The table below lists the change in volume per atom and substitution energy of 10 aluminium-doped crystals, calculated with PBE in the unnamed code.

| crystal | crystal structure | defect | change in volume (%) | substitution energy (eV) |
|---|---|---|---|---|
| ZnAgPt2 | P4/mmm | Al-doped, cell of 32 atoms | -0.8 | -2.0 |
| ZrSi2Ge2SnN8 | Pm | Al-doped, cell of 42 atoms | 0.1 | -1.3 |
| CeZnAgAs2 | P3m1 | Al-doped, cell of 30 atoms | 0.5 | 0.3 |
| MgZnSe2 | R3m | Al-doped, cell of 28 atoms | 1.7 | 0.8 |
| GeSn2C | Cm | Al-doped, cell of 36 atoms | -1.8 | -0.8 |
| Rb4Ni3Pd3S8 | C2 | Al-doped, cell of 36 atoms | 1.1 | -0.3 |
| Zn2SiGeAs4 | I-4 | Al-doped, cell of 32 atoms | 0.5 | -0.2 |
| HgS | P6_3mc | Al-doped, cell of 36 atoms | -0.8 | -1.8 |
| MgZn2S3 | R3m | Al-doped, cell of 48 atoms | 0.9 | 0.9 |
| Zn2Cd2SiGeS8 | C2/m | Al-doped, cell of 56 atoms | -0.4 | -1.7 |

There is a broad tendency for a higher substitution energy to go with a larger change in volume per atom. Al-doped CeZnAgAs2 and Al-doped Rb4Ni3Pd3S8 go against this tendency. Al-doped CeZnAgAs2 has the higher substitution energy (0.3 eV against -0.3 eV), yet its change in volume per atom is smaller (0.5 % against 1.1 %). In terms of change in volume per atom, the extremes are Al-doped MgZnSe2 (1.7 %) and Al-doped GeSn2C (-1.8 %). Each defect is neutral, and its energy assumes that atoms are exchanged with the pure elements.